For 6 crystals of space group I-42d that contain phosphorus, the density, lattice parameter c and volume per atom were calculated with PBE, using CP2K, and the results are collected in the following table. With PBE, volumes are usually slightly overestimated, and the densities slightly underestimated.

```
crystal,density (g/cm³),c (Å),volume per atom (Å³)
ZnGeP2,4.01,10.871,20.7
MgSiP2,2.22,10.344,21.4
MgGeP2,2.89,10.799,22.8
CdGeP2,4.39,11.009,23.4
ZnSnP2,4.34,11.488,23.5
CdSnP2,4.57,11.772,26.6
```

At one end of the range lies CdSnP2, whose lattice parameter c of 11.772 Å is the largest in the table. At the other end lies MgSiP2, with 10.344 Å. On the whole, a larger lattice parameter c is accompanied by a higher density, though some exceptions occur. Exceptions do occur. For ZnSnP2, a lattice parameter c of 11.488 Å is found together with a density of 4.34 g/cm³, and for CdGeP2, a lattice parameter c of 11.009 Å together with a density of 4.39 g/cm³. Thus ZnSnP2 has the larger lattice parameter c, but its density is lower.